### Maximum gap near the Fermi level and maximum atomic spin moment of point defects in crystals that contain oxygen

Calculated values only: maximum gap near the Fermi level and maximum atomic spin moment of 14 point defects in crystals that contain oxygen, obtained with GPAW 26.7.0 at the PBE level.

```
crystal,crystal structure,defect,max. gap near the Fermi level (eV),max. spin moment of an atom (μB)
HfO2,P4_2/nmc,"Y-doped, +0.75% biaxial strain in the (001) plane, cell of 24 atoms",4.76,0.051
ZrO2,Ccce,"12.5% Y, +1.5% biaxial strain in the (110) plane",4.14,0.049
YScTa2O8,P2,"F-doped, cell of 24 atoms",3.65,0.449
SiO2,P4_12_12,25% Sb,3.30,0.183
LaVO4,I4_1/amd,"Sn-doped, cell of 36 atoms",2.99,0.077
TiO2,Pbcn,12.5% Nb,2.56,0.167
HgWTeO6,P-42_1m,"Bi-doped, cell of 36 atoms",2.30,0.067
Y2TaNbO8,C2,"Nb interstitial, cell of 25 atoms",2.20,0.303
Ba2ZrSnO6,P4/mmm,"V-doped, cell of 40 atoms",1.60,0.922
MgCdSn2O6,Cm,"Sn vacancy (site 2 of 2), cell of 29 atoms",1.04,0.519
NaCoO2,P6_3/mmc,"Zn-doped, cell of 32 atoms",0.72,0.235
InFeO3,R32,"Mn-doped, cell of 40 atoms",0.68,3.810
Ti2VGeO8,Cmm2,"Ge-on-Ti antisite (site 1 of 2), cell of 24 atoms",0.63,0.913
MnCr2O4,spinel,"Cr-on-Mn antisite, cell of 28 atoms",0.42,4.155
```

- Of all entries, Y-doped HfO2 has the largest maximum gap near the Fermi level (4.76 eV) and the Cr-on-Mn antisite in MnCr2O4 the smallest (0.42 eV).
- Crystals with a larger maximum atomic spin moment mostly have a smaller maximum gap near the Fermi level, though not in every case.
- Compare F-doped YScTa2O8 with Bi-doped HgWTeO6. The maximum atomic spin moment of F-doped YScTa2O8 is 0.449 μB, that of Bi-doped HgWTeO6 0.067 μB, and yet the maximum gap near the Fermi level of F-doped YScTa2O8 (3.65 eV) is larger than that of Bi-doped HgWTeO6 (2.30 eV).
- V-doped Ba2ZrSnO6 is a further exception: its maximum atomic spin moment of 0.922 μB is larger than the 0.235 μB of Zn-doped NaCoO2, yet its maximum gap near the Fermi level, 1.60 eV, is larger than that of Zn-doped NaCoO2 (0.72 eV).